**Overview of density of states near the Fermi level and work function in films with (0001) faces**

Here you will find 12 films with (0001) faces together with their density of states near the Fermi level and work function. Every value comes from an LDA calculation run in VASP. The geometries going into these calculations come from a prior relaxation with PBEsol.

```
crystal          crystal structure                     film  DOS within 0.2 eV of the Fermi level (states/eV per atom)  work function (eV)
ZrCu2P2(0001)                P-3m1                    6.1 Å                                                       0.20               4.636
Mg3Sn(0001)                      –  10 Å, Mg at the surface                                                       0.36               3.801
Ge3Sn2Pb3(0001)                  –  11 Å, Ge at the surface                                                       0.52               4.648
Cu3Sn2Pb3(0001)                  –  11 Å, Cu at the surface                                                       0.53               4.713
SnPb3(0001)                      –  11 Å, Pb at the surface                                                       0.56               4.173
TaSi2(0001)                 P6_222                   10.9 Å                                                       0.71               4.433
IrRu(0001)                       –   9 Å, Ir at the surface                                                       0.91               5.769
VGe2(0001)                  P6_222                    4.4 Å                                                       0.97               4.569
Fe3Ge(0001)               P6_3/mmc                    8.3 Å                                                       1.04               5.032
GaRu3(0001)               P6_3/mmc                    4.3 Å                                                       1.16               5.131
TaCo3(0001)                   R-3m                   16.4 Å                                                       1.31               5.290
Rh(0001)                       hcp                   10.8 Å                                                       1.66               5.617
```

The density of states near the Fermi level spans from 0.20 states/eV per atom for ZrCu2P2(0001) up to 1.66 states/eV per atom for Rh(0001). There is a general trend in the table for the work function to be larger where the density of states near the Fermi level is higher. An example that goes the other way: the density of states near the Fermi level of SnPb3(0001) (0.56 states/eV per atom) is higher than that of ZrCu2P2(0001) (0.20 states/eV per atom), and still SnPb3(0001) has a smaller work function, 4.173 eV compared with 4.636 eV. The mean density of states near the Fermi level is 0.49 states/eV per atom for the 4 crystals that contain tin and 0.99 states/eV per atom for all the others.